## Crystals of three elements and their computed minimum direct gaps

For 9 crystals of three elements I ran PBEsol calculations in the unnamed plane-wave code. The table shows the resulting minimum direct gaps. The average atomic mass is fixed by the formula, so it doesn't depend on the calculations.

```
crystal	structure	minimum direct gap (eV)	mean atomic mass (u)
SrHfO3	I4/mcm	4.1	63
Sr2SnO4	I4/mmm	3.2	51
Mg2NbN3	C2/c	2.0	31
Ca4As2O	I4/mmm	1.3	47
LaMoN3	R3c	1.3	55
TlZnBr3	cubic perovskite	1.1	102
CuRhO2	R-3m	1.0	50
Cd2SnO4	Pbam	0.5	58
CoAgO2	P6_3/mmc	0.4	50
```

The minimum direct gap tells you little about the mean atomic mass in this table. I don't see a consistent pattern. I get the largest minimum direct gap for SrHfO3, 4.1 eV, and the smallest minimum direct gap for CoAgO2, 0.4 eV.